Computed elastic constant C33 and elastic constant C11 for a set of crystals of space group P3m1 that contain sulfur

For 11 crystals of space group P3m1 that contain sulfur I computed the elastic constant C33 and elastic constant C11 with PBEsol in GPAW 26.7.0. The table gives the results.

```
crystal    C33 (GPa)  C11 (GPa)
LiAlS2          58.6       84.8
Zn4TeSeS2      129.1      106.5
Mg2TeS          64.4       64.9
Pb2SeS          64.3       55.5
CuAsS2         156.2      149.4
LiGaS2          60.8       83.2
MgZnCd2S4      108.0       88.2
LiInS2          50.7       69.8
Cd2HgTe2S       75.8       68.8
CdHgS2          94.0       84.6
BeHgS2         181.8       91.8
```

- The elastic constant C33 ranges from 50.7 GPa for LiInS2 to 181.8 GPa for BeHgS2.
- Crystals with a higher elastic constant C33 mostly have a higher elastic constant C11 as well.
- One exception is Cd2HgTe2S: its elastic constant C33 is higher than that of LiAlS2 (75.8 GPa against 58.6 GPa), yet its elastic constant C11 is lower (68.8 GPa against 84.8 GPa).
- The 3 crystals that contain lithium have a mean elastic constant C33 of 56.7 GPa, the others one of 109.2 GPa.